### Maximum shift of a host atom and outward shift of the neighbours for a set of point defects in crystals that contain aluminium

Here you will find 16 point defects in crystals that contain aluminium with their maximum shift of a host atom and outward shift of the neighbours, each value calculated using MACE-MPA-0+D3(BJ) as implemented in MACE.

```
crystal       crystal structure                                                           defect  max. shift of a host atom (Å)  mean outward shift of neighbours (Å)
Al4In4Sb5As3                R3m                In-on-Sb antisite (site 3 of 5), cell of 48 atoms                          0.026                                  0.00
Al5GaAs2P4                 P3m1                        P vacancy (site 4 of 4), cell of 35 atoms                          0.453                                 -0.32
Al7Sb2As2P3                 R3m                       Sb vacancy (site 1 of 2), cell of 55 atoms                          0.622                                 -0.55
Al2InAs2P                  Imm2                               In-on-P antisite, cell of 30 atoms                          0.312                                  0.24
AlBN2                       R3m                                     Al vacancy, cell of 63 atoms                          0.102                                  0.00
AlInO3                      R32                              Al-on-In antisite, cell of 40 atoms                          0.248                                 -0.18
Al2GaAsP2                  Imm2                              Ga-on-Al antisite, cell of 30 atoms                          0.017                                  0.01
Al2Ga2As3P                   Cm                      Al vacancy (next to 4 As), cell of 31 atoms                          0.335                                 -0.32
GaAlP2                    P-4m2                               P-on-Al antisite, cell of 32 atoms                          0.115                                 -0.12
AlB2P3                   Cmc2_1                                P-on-B antisite, cell of 72 atoms                          0.209                                  0.19
Al2GaAs3                   P3m1                       Al vacancy (site 1 of 2), cell of 23 atoms                          0.289                                 -0.28
Al2In3AsP4                  R3m              In vacancy (next to 1 As and 3 P), cell of 29 atoms                          0.438                                 -0.37
GaAlAs2                   P-4m2                                     Al vacancy, cell of 31 atoms                          0.276                                 -0.28
AlGa2As3                   P3m1                       Ga vacancy (site 1 of 2), cell of 23 atoms                          0.328                                 -0.30
Al4SbAs2P                  Pmm2  P-on-Al antisite (next to 2 As, 1 P and 1 Sb), cell of 32 atoms                          0.081                                 -0.05
Al5InN6                      Cm                       Al vacancy (site 3 of 5), cell of 23 atoms                          0.209                                  0.15
```

As a rough rule in this set, the larger the outward shift of the neighbours, the smaller the maximum shift of a host atom, with some pairs breaking the pattern. A case that breaks the pattern is the In-on-P antisite in Al2InAs2P. Its outward shift of the neighbours of 0.24 Å is larger than the -0.12 Å of the P-on-Al antisite in GaAlP2, and yet its maximum shift of a host atom, at 0.312 Å, is larger than the 0.115 Å of the P-on-Al antisite in GaAlP2. The 11 crystals that contain arsenic have a mean outward shift of the neighbours of -0.20 Å. The others average 0.01 Å. Of all entries, the In-on-P antisite in Al2InAs2P has the largest outward shift of the neighbours (0.24 Å) and the Sb vacancy in Al7Sb2As2P3 has the smallest outward shift of the neighbours (-0.55 Å).